# The refractive index and effective hole mass of crystals of four elements

For 11 crystals of four elements, the table gives the refractive index and effective hole mass as PBEsol calculations in the unnamed code yield them.

```
crystal            long-wavelength refractive index  hole mass (mₑ)
MgGePN (P3m1)                                   2.8            0.32
Na3Y3Se2S4 (P-1)                                2.4            0.52
Ta2ZnCd3N6 (C2/m)                               3.4            0.54
Y2ScGaN4 (Pm)                                   2.7            1.04
LuYSc2O6 (Imm2)                                 2.2            1.07
ZrSi4GeN8 (Pm)                                  2.3            1.28
LuScNb2O8 (I-4m2)                               2.1            1.39
KMgScN2 (P-4m2)                                 2.2            1.63
ZnCdC2O6 (R-3)                                  1.9            1.68
TiGeN2O (Cc)                                    2.2            1.83
NaLi3H8N4 (C2)                                  1.6            2.83
```

Crystals with a larger effective hole mass tend to have a lower refractive index. TiGeN2O and LuScNb2O8 run against this trend: TiGeN2O has the larger effective hole mass (1.83 mₑ against 1.39 mₑ), yet its refractive index is higher, 2.2 against 2.1. At the top of the range in refractive index stands Ta2ZnCd3N6 with 3.4. At the bottom stands NaLi3H8N4 with 1.6.